Listed below are the defect formation energy and gap between filled and empty levels of 9 point defects in crystals that contain boron. All values were calculated with PBE in Quantum ESPRESSO.

| crystal | crystal structure | defect | defect formation energy (eV) | gap between filled and empty levels (eV) |
|---|---|---|---|---|
| AlB4P5 | Cm | B vacancy (site 2 of 4), cell of 29 atoms | 2.886 | 0.00 |
| K3Nb3B2O12 | P-62m | Nb-on-K antisite, cell of 40 atoms | 5.861 | 0.00 |
| Al2GaBN4 | Aem2 | B-on-Al antisite (site 1 of 2), cell of 32 atoms | 2.408 | 3.05 |
| Al6GaBP8 | P-42m | P vacancy (next to 3 Al and 1 Ga), cell of 31 atoms | 3.590 | 0.00 |
| GaBP2 | R3m | Ga vacancy, +1% biaxial strain in the (0001) plane, cell of 27 atoms | 2.481 | 0.00 |
| BP | wurtzite | B-on-P antisite, cell of 36 atoms | 3.983 | 0.00 |
| AlGaB4N6 | P3m1 | Al-on-Ga antisite, cell of 48 atoms | -2.212 | 3.39 |
| B2SeC | R3m | Se vacancy, cell of 27 atoms | 0.422 | 1.49 |
| Al2Ga2BP5 | R3m | Ga vacancy (site 1 of 2), cell of 29 atoms | 3.901 | 0.00 |

In the table, the highest defect formation energy belongs to the Nb-on-K antisite in K3Nb3B2O12 (5.861 eV) and the lowest defect formation energy to the Al-on-Ga antisite in AlGaB4N6 (-2.212 eV). As a tendency, a lower defect formation energy is found together with a larger gap between filled and empty levels. One exception is the B-on-Al antisite in Al2GaBN4, whose gap between filled and empty levels (3.05 eV) is larger than that of the Se vacancy in B2SeC (1.49 eV) while its defect formation energy (2.408 eV) is higher than that of the Se vacancy in B2SeC (0.422 eV). The defects are neutral, and their energies refer to atoms exchanged with the pure elements.